# Calculated volume per atom, density and band gap for crystals of three elements

We calculated volume per atom, density and band gap for 13 crystals of three elements. The method was PBE+D4 and the program was VASP. The results are collected in the table below. One column needs no calculation at all. The mean atomic mass comes straight from the chemical formula.

```
crystal   structure  volume per atom (Å³)  density (g/cm³)  band gap (eV)  mean atomic mass (u)
InCu2Ag      P4/mmm                 15.23            9.535            0.0                    87
BaAg2Se2     I4/mmm                 24.28            6.991            0.7                   102
GaInN2        P-4m2                 13.43            6.572            0.3                    53
Cu2SbBr        P3m1                 23.38            5.837            0.0                    82
B2SbAs        P-4m2                 15.62            5.801            0.8                    55
In2SbAs       P-4m2                 31.67            5.588            0.0                   107
KLaBi        I4/mmm                 40.45            5.295            0.0                   129
InAlSb2       P-4m2                 31.83            5.025            0.5                    96
AlIn2P3        P3m1                 23.66            4.088            1.2                    58
AlInP2        P-4m2                 22.68            3.730            1.6                    51
AlGa2P3        P3m1                 20.11            3.568            1.5                    43
NaLi2Sb     Heusler                 19.38            3.398            0.7                    40
AlBN2          P3m1                  8.25            3.311            4.2                    16
```

For the band gap, a mean of 1.8 eV holds for the 5 crystals that contain aluminium, and a mean of 0.3 eV for the others. Compare the columns for band gap and mean atomic mass. Where the band gap is larger, the mean atomic mass is mostly lower. Not every pair fits. Compare BaAg2Se2 (band gap 0.7 eV, mean atomic mass 102 u) with Cu2SbBr (band gap 0.0 eV, mean atomic mass 82 u). The band gap is larger for BaAg2Se2, and yet the mean atomic mass is higher.